## Longitudinal speed of sound, Young's modulus and formation energy of crystals of three elements from calculation

The following table reports calculated longitudinal speed of sound, Young's modulus and formation energy for 13 crystals of three elements, obtained with PBE+D3(BJ) in SIESTA 5.4.2.

```
crystal,structure,longitudinal speed of sound (km/s),Young's modulus (GPa),formation energy (eV/atom)
CaPbF4,R-3m,4.373,72.24,-3.26
MgGeO2,P2_1/m,4.964,70.09,-1.83
MgSnN2,R3m,6.112,135.16,-0.43
LiAgCl2,R-3m,3.809,36.93,-1.32
MgSiN2,P3m1,9.361,213.79,-1.05
Mg3Ag2S4,P-43m,4.482,32.61,-0.92
Al2SbAs,P3m1,5.155,83.80,-0.22
Mg3Ag2Se4,P-43m,3.527,12.14,-0.75
Al4Sb3As,P-43m,4.936,79.97,-0.16
Cs2CdCl4,I4/mmm,3.018,21.94,-1.97
Cd4S3O,P-43m,4.008,33.56,-0.76
Li2SnF6,P-31m,5.255,96.82,-2.97
Mg6SiGe2,Immm,6.750,116.86,-0.24
```

The longitudinal speed of sound ranges from 3.018 km/s for Cs2CdCl4 to 9.361 km/s for MgSiN2. For the majority of entries, a crystal whose longitudinal speed of sound is higher than that of another also has a higher Young's modulus.

For Mg3Ag2S4 and LiAgCl2 the trend is reversed: Mg3Ag2S4 has the higher longitudinal speed of sound of the two (4.482 km/s against 3.809 km/s), while its Young's modulus is lower (32.61 GPa against 36.93 GPa). A mean longitudinal speed of sound of 5.866 km/s is found for the 6 crystals that contain magnesium, and one of 4.365 km/s for all others.